Using Quantum ESPRESSO, the band gap and volume per atom of 15 crystals of space group P6_3/mmc were calculated with WC. The results are tabulated below.

```
crystal  band gap (eV)  volume per atom (Å³)
C                  4.4                 5.659
AlCuO2             1.9                 9.986
Na2S               1.7                20.267
Na2Se              1.1                22.750
PbTe               1.0                41.484
NaBC               0.8                 9.479
ScN                0.4                13.168
Si                 0.3                20.188
Pd                 0.0                14.727
Ti2AlN             0.0                12.938
Re                 0.0                14.646
Ti2AlB             0.0                14.796
ScCr2              0.0                14.363
InC                0.0                15.981
Ti2AlC             0.0                13.689
```

No consistent tendency links the volume per atom to the band gap among the listed crystals. Band gaps are usually underestimated by WC relative to measurement.